# Calculated bulk modulus, formation energy and longitudinal speed of sound of crystals of four elements

The bulk modulus, formation energy and longitudinal speed of sound in this table belong to 14 crystals of four elements and result from calculations with MACE-MPA-0 in MACE.

| crystal | bulk modulus (GPa) | formation energy (eV/atom) | longitudinal speed of sound (km/s) |
|---|---|---|---|
| Mg2TaSb3O12 (Cmm2) | 162 | -2.198 | 6.773 |
| LuScGa2O6 (P-3m1) | 168 | -2.888 | 6.506 |
| LaY2ScO6 (R3) | 129 | -3.629 | 6.337 |
| Ba2HfNbO6 (Fm-3m) | 154 | -3.194 | 5.979 |
| Hf2AlCuO6 (R3) | 168 | -2.913 | 5.677 |
| Hf2ZnHgO6 (R32) | 174 | -2.557 | 5.405 |
| Ba3Sn2B6O16 (P-1) | 68 | -2.569 | 4.902 |
| AlCdCoRu (P4mm) | 123 | -0.081 | 4.795 |
| ScTaZnRe (F-43m) | 171 | -0.172 | 4.621 |
| ZnGaCuIr (I-4m2) | 163 | -0.234 | 4.402 |
| La3Rh3Sn2Sb (Amm2) | 91 | -0.940 | 4.022 |
| Mn2CdFe4Pb (R-3m) | 110 | 0.432 | 3.932 |
| LiPb2IO6 (Fm-3m) | 85 | -1.141 | 3.782 |
| AlAgSnTe4 (I-4) | 25 | -0.300 | 2.832 |

Mn2CdFe4Pb has the highest formation energy in the table, 0.432 eV/atom, and LaY2ScO6 has the lowest, -3.629 eV/atom. In general, a higher formation energy goes with a lower longitudinal speed of sound in this table. AlCdCoRu does not fit this tendency: its formation energy is higher than that of LiPb2IO6 (-0.081 eV/atom against -1.141 eV/atom), yet its longitudinal speed of sound is higher, 4.795 km/s against 3.782 km/s. Mg2TaSb3O12 likewise departs from the pattern when you set it beside Hf2AlCuO6. Its formation energy is higher (-2.198 eV/atom versus -2.913 eV/atom), but its longitudinal speed of sound is higher, with 6.773 km/s against 5.677 km/s. Split the table into the 8 crystals that contain oxygen and the rest. The mean formation energy is -2.636 eV/atom in the first group and -0.216 eV/atom in the second.